Calculated values (PBEsol, the unnamed code) of the elastic constant C13 and mean nearest-neighbour distance are tabulated for 8 crystals of space group R-3c that contain oxygen.

```
crystal  C13 (GPa)  mean nearest-neighbour distance (Å)
In2O3          113                                 2.13
Ga2O3          131                                 1.93
Al2O3          117                                 1.86
Zr3O2          145                                 2.24
LiOsO3         141                                 1.91
AlInO3          94                                 1.94
ScInO3          92                                 2.05
LuScO3          77                                 2.01
```

Mean nearest-neighbour distance: maximum for Zr3O2 (2.24 Å), minimum for Al2O3 (1.86 Å). The elastic constant C13 does not follow the mean nearest-neighbour distance in any clear way here. Similar mean nearest-neighbour distance, different elastic constant C13: Ga2O3 has 1.93 Å and 131 GPa, AlInO3 has 1.94 Å and 94 GPa.